### Computed density, maximum zone-centre phonon frequency without LO shift, minimum optical phonon frequency and lattice parameter a of selected crystals of space group P4mm that contain phosphorus

Listed below are the density, maximum zone-centre phonon frequency without LO shift, minimum optical phonon frequency and lattice parameter a of 7 crystals of space group P4mm that contain phosphorus. All values were obtained from PBEsol calculations in GPAW.

```
crystal    density (g/cm³)  max. phonon at Γ, no LO shift (cm⁻¹)  min. optical phonon at Γ (cm⁻¹)   a (Å)
NaTi2PC              2.883                                604.69                            105.2  4.0126
KTi2PC               2.759                                595.49                             86.4  4.0313
K2Mg2SbP             2.793                                302.29                             85.7  4.5911
Na2Mg2SbP            2.856                                316.65                             70.9  4.4440
Rb2Mg2SbP            3.484                                294.16                             63.7  4.6525
Cs2Mg2SbP            4.100                                289.01                             53.4  4.6844
NaAsPI               3.664                                507.79                             52.5  4.3029
```

Among the listed crystals, the lattice parameter a is largest for Cs2Mg2SbP (4.6844 Å) and smallest for NaTi2PC (4.0126 Å). The ordering by lattice parameter a and the ordering by maximum zone-centre phonon frequency without LO shift are exact reverses of each other for all crystals in the table. For Na2Mg2SbP 4.4440 Å, K2Mg2SbP 4.5911 Å, Rb2Mg2SbP 4.6525 Å, Cs2Mg2SbP 4.6844 Å, the lattice parameter a grows with each step down the group of the exchanged element.